For 6 crystals that contain selenium, the density, bulk modulus and shear modulus were calculated with PBE+D3(BJ) using VASP 6.6.1. The results are collected in the following table.

| crystal | structure | density (g/cm³) | bulk modulus (GPa) | shear modulus (GPa) |
|---|---|---|---|---|
| ZrSe2 | P6_3/mmc | 5.6 | 39 | 15.2 |
| ZrHfSe3S | P3m1 | 6.3 | 37 | 27.0 |
| Sb4TeSe3S2 | Pm | 5.8 | 37 | 23.1 |
| Sb4Te2Se3S | Pm | 6.1 | 37 | 23.7 |
| In2Se2S | P-3m1 | 5.7 | 34 | 15.1 |
| GeSeS | P2_1/m | 4.9 | 39 | 23.1 |

The highest density in the table belongs to ZrHfSe3S, at 6.3 g/cm³. The lowest belongs to GeSeS, at 4.9 g/cm³. On the whole, the density is higher where the shear modulus is higher, though the tendency is not strict. The tendency does not hold for GeSeS and In2Se2S. Although the shear modulus of GeSeS is higher (23.1 GPa, compared with 15.1 GPa), its density of 4.9 g/cm³ is lower than the 5.7 g/cm³ of In2Se2S.

The calculations say nothing about whether all of these crystals can be made. Some of them have not been made and exist only as proposals.